# Notes on crystals that contain bismuth: density of states near the Fermi level, mean nearest-neighbour distance and Fermi velocity

The following 6 crystals that contain bismuth were calculated with PBEsol. The program was VASP. The table shows their density of states near the Fermi level, mean nearest-neighbour distance and Fermi velocity. The column for mean atomic mass is taken from the formula alone, not from the calculations.

| crystal | structure | DOS within 0.2 eV of the Fermi level (states/eV per atom) | mean nearest-neighbour distance (Å) | mean Fermi velocity (×10⁵ m/s) | mean atomic mass (u) |
|---|---|---|---|---|---|
| AgBi | P4/mmm | 0.4 | 3.1555 | 11.6 | 158.43 |
| InBi | P4/mmm | 0.5 | 3.3996 | 9.8 | 161.90 |
| Lu2BiAs | R-3m | 0.2 | 2.8876 | 7.0 | 158.46 |
| BiSe3 | R3m | 0.7 | 2.9142 | 6.2 | 111.47 |
| LiPd2Bi | P4/mmm | 0.4 | 2.7805 | 4.9 | 107.19 |
| HoPtBi | half-Heusler | 2.1 | 2.8820 | 0.9 | 189.66 |

The mean nearest-neighbour distance reaches its maximum for InBi and its minimum for LiPd2Bi. The two values are 3.3996 Å and 2.7805 Å. A trend is visible. Crystals with a larger mean nearest-neighbour distance mostly show a higher Fermi velocity.

Compare InBi and AgBi. The mean nearest-neighbour distance of InBi is larger, at 3.3996 Å against 3.1555 Å. Yet its Fermi velocity is lower: 9.8 ×10⁵ m/s against 11.6 ×10⁵ m/s. Take Lu2BiAs, with a mean nearest-neighbour distance of 2.8876 Å, and HoPtBi, with 2.8820 Å. The two are close. The Fermi velocity, at 7.0 ×10⁵ m/s and 0.9 ×10⁵ m/s, is not.